**Minimum direct gaps of crystals that contain barium**

Minimum direct gaps, calculated with mBJ in VASP 6.6.1, for 9 crystals that contain barium. Values are below. Relaxation was done separately, with HSE06. Mean atomic mass is not a calculated result. It follows from the formula.

```json
[
  {"crystal": "Ba2LaTaO6", "structure": "C2/m", "mean atomic mass (u)": 69, "minimum direct gap (eV)": 5.015},
  {"crystal": "BaSr3O4", "structure": "Pm-3m", "mean atomic mass (u)": 58, "minimum direct gap (eV)": 4.091},
  {"crystal": "BaCaTi2O6", "structure": "Pmm2", "mean atomic mass (u)": 37, "minimum direct gap (eV)": 3.409},
  {"crystal": "Ba3HfTi2O9", "structure": "P-3m1", "mean atomic mass (u)": 55, "minimum direct gap (eV)": 3.342},
  {"crystal": "BaSrTi2O6", "structure": "Pmm2", "mean atomic mass (u)": 42, "minimum direct gap (eV)": 3.318},
  {"crystal": "BaSiO3", "structure": "cubic perovskite", "mean atomic mass (u)": 43, "minimum direct gap (eV)": 2.855},
  {"crystal": "BaTi2PbO6", "structure": "Pmm2", "mean atomic mass (u)": 54, "minimum direct gap (eV)": 2.829},
  {"crystal": "BaTaNO2", "structure": "P4mm", "mean atomic mass (u)": 73, "minimum direct gap (eV)": 2.819},
  {"crystal": "BaCu2O2", "structure": "I4_1/amd", "mean atomic mass (u)": 59, "minimum direct gap (eV)": 1.628}
]
```

Ba2LaTaO6 has the largest minimum direct gap in the table, 5.015 eV. BaCu2O2 has the smallest, 1.628 eV. Sorting by mean atomic mass says little about minimum direct gap here. Similar mean atomic mass, different minimum direct gap: BaSr3O4 (58 u, 4.091 eV) and BaCu2O2 (59 u, 1.628 eV).

Some of these crystals exist only on paper. Whether all of them can be made is not shown by these calculations.